Crystals that contain chlorine and their effective hole mass, effective electron mass and minimum direct gap

The table below lists effective hole mass, effective electron mass and minimum direct gap for 12 crystals that contain chlorine. All values are calculated, using GLLB-SC in GPAW. The structures were relaxed first, with r2SCAN. These calculations used them as they were. One caveat: some of these crystals exist only on paper. Whether all of them can be made is not shown by these calculations.

| crystal | structure | hole mass (mₑ) | electron mass (mₑ) | minimum direct gap (eV) |
|---|---|---|---|---|
| SnPbCl2F2 | P4mm | 1.211 | 0.498 | 5.1 |
| CsPbBrCl2 | P4/mmm | 0.222 | 0.259 | 3.1 |
| CaCl2 | rutile | 2.466 | 0.481 | 9.6 |
| Cs2TeCl6 | Fm-3m | 2.643 | 0.802 | 4.4 |
| Na4Br3Cl | Pm-3m | 1.276 | 0.387 | 8.2 |
| RbPbCl3 | cubic perovskite | 0.232 | 0.307 | 3.5 |
| Cu4I3Cl | P-43m | 0.481 | 0.206 | 2.4 |
| SnBrCl | Cmmm | 0.717 | 0.335 | 3.1 |
| CuCl | zinc blende | 1.064 | 0.299 | 2.5 |
| PbCl2 | rutile | 1.264 | 0.697 | 5.2 |
| Cs2AgBiCl6 | Fm-3m | 0.481 | 0.377 | 4.2 |
| CsPbCl3 | cubic perovskite | 0.240 | 0.315 | 3.6 |

If you sort by minimum direct gap, the effective electron mass mostly rises along with it. A larger minimum direct gap tends to mean a larger effective electron mass. Compare CaCl2 with Cs2TeCl6. CaCl2 has a larger minimum direct gap (9.6 eV against 4.4 eV). Its effective electron mass, though, is smaller: 0.481 mₑ against 0.802 mₑ. Cu4I3Cl has the smallest minimum direct gap here, 2.4 eV. At the other end is CaCl2, with 9.6 eV.